### Density and volume per atom across crystals of four elements

I ran MACE-MPA-0 calculations in MACE on 8 crystals of four elements, and the table below collects their density and volume per atom.

```
crystal      structure  density (g/cm³)  volume per atom (Å³)
Nb3Co3Ru5Mo       Pmm2            10.24                 14.28
TaNb3C2N2           Pm             9.37                 11.33
Th2BrN2Cl       P2_1/m             8.13                 20.68
La2HfTe2N2       P-6m2             7.54                 23.26
Cu2HgGeS4        I-42m             5.35                 20.52
NaLiIn2O2       P4/mmm             5.24                 15.39
InTl2CuCl6       P-3m1             4.58                 29.02
Mg4SiSnO8         P2/m             4.24                 10.41
```

For volume per atom, the range runs from 10.41 Å³ for Mg4SiSnO8 up to 29.02 Å³ for InTl2CuCl6. In this table, the volume per atom and the density show no clear relation. To get density in g/cm³, I take the mean atomic mass in u, divide it by the volume per atom in Å³, and multiply by 1.6605.